# Calculated minimum direct gap and ionisation energy of films with (010) faces

The table lists the minimum direct gap and ionisation energy of 8 films with (010) faces. All values were calculated with PBEsol in GPAW. The geometries used here come from an earlier relaxation with PBE.

```
crystal,crystal structure,film,minimum direct gap (eV),ionisation energy (eV)
Ta2O5(010),Cmmm,13.1 Å,1.7,5.69
Ga3Sb2P(010),Imm2,19.0 Å,0.2,4.57
SiO2(010),Pna2_1,14.3 Å,3.8,8.10
CaV2O6(010),C2/m,5.5 Å,2.7,7.44
GaAlN2(010),Cm,7.9 Å,2.1,5.78
HfTiO4(010),P2_1/m,7.3 Å,3.5,7.41
ZnHg2Se2S(010),Cm,4.2 Å,1.6,5.61
HfO2(010),P2_1/c,10.4 Å,2.0,3.80
```

- The ionisation energy is highest for SiO2(010), with 8.10 eV. It is lowest for HfO2(010), with 3.80 eV.
- In this table, the ionisation energy tends to be higher where the minimum direct gap is larger.
- HfO2(010) has a larger minimum direct gap than ZnHg2Se2S(010), at 2.0 eV against 1.6 eV. Yet its ionisation energy is lower, at 3.80 eV against 5.61 eV.